Calculations with SIESTA 5.4.2 at the AM05 level have now been completed for 13 films with (010) faces, and the table gives their work function and mean nearest-neighbour distance.

| crystal | crystal structure | film | work function (eV) | mean nearest-neighbour distance (Å) |
|---|---|---|---|---|
| TaNb(010) | Cmme | 9.4 Å | 4.3 | 2.7515 |
| HfTiSi2(010) | – | 8 Å, Hf at the surface | 3.1 | 2.6435 |
| TiTaSi2(010) | – | 8 Å, Ta at the surface | 3.6 | 2.6411 |
| TiSi(010) | – | 8 Å, Ti at the surface | 3.3 | 2.6409 |
| TiMoSi2(010) | – | 8 Å, Mo at the surface | 4.0 | 2.6405 |
| NiCu2Sn(010) | P2_1/m | 8.6 Å | 4.5 | 2.5447 |
| VNi4Mo(010) | – | 7 Å, Mo at the surface | 4.2 | 2.4648 |
| PtSi(010) | Pnma | 5.5 Å | 4.7 | 2.3867 |
| NiSi(010) | Pmmn | 4.9 Å | 4.4 | 2.3061 |
| Si3Sn2C(010) | Imm2 | 11.8 Å | 4.2 | 2.2437 |
| Ag3O4(010) | – | 9 Å, O at the surface | 6.0 | 2.0309 |
| Ag3NO3(010) | – | 9 Å, N at the surface | 5.4 | 2.0239 |
| MgZn3O4(010) | Amm2 | 3.9 Å | 4.9 | 1.9143 |

At 2.7515 Å, the mean nearest-neighbour distance of TaNb(010) is the largest in the set, while MgZn3O4(010) comes lowest with 1.9143 Å. In general, the work function is smaller where the mean nearest-neighbour distance is larger, with some exceptions. The trend does not hold for NiCu2Sn(010) and Si3Sn2C(010). Although NiCu2Sn(010) has the larger mean nearest-neighbour distance (2.5447 Å against 2.2437 Å), its work function is larger: 4.5 eV against 4.2 eV.